## Calculated densities of states near the Fermi level of crystals that contain indium

Table contents: densities of states near the Fermi level of 9 crystals that contain indium, from LDA calculations performed with Quantum ESPRESSO. Structural relaxation was performed with PBEsol before the property calculations. Unlike the other columns, the mean atomic mass follows from the chemical formula rather than from calculation.

| crystal | structure | mean atomic mass (u) | DOS within 0.2 eV of the Fermi level (states/eV per atom) |
|---|---|---|---|
| Ga2In2GeTe5 | R3m | 108 | 0.398 |
| InCuAgPd | F-43m | 98 | 0.328 |
| In8CdAu | C222 | 123 | 0.446 |
| Ti2InN | P6_3/mmc | 56 | 0.570 |
| GaInTe3 | C2/m | 113 | 0.213 |
| In2Ni2CuAg | Amm2 | 86 | 0.464 |
| InAuTe2 | P3m1 | 142 | 0.245 |
| NbInO2 | R-3m | 60 | 0.495 |
| InNi2Sb | Heusler | 88 | 0.533 |

A higher density of states near the Fermi level is mostly accompanied by a lower mean atomic mass. For In8CdAu and InCuAgPd the trend does not hold: In8CdAu has the higher density of states near the Fermi level (0.446 states/eV per atom, 0.328 states/eV per atom for InCuAgPd), and its mean atomic mass of 123 u is higher than the 98 u of InCuAgPd. The density of states near the Fermi level of Ti2InN, 0.570 states/eV per atom, is the maximum of the set. The minimum, 0.213 states/eV per atom, belongs to GaInTe3.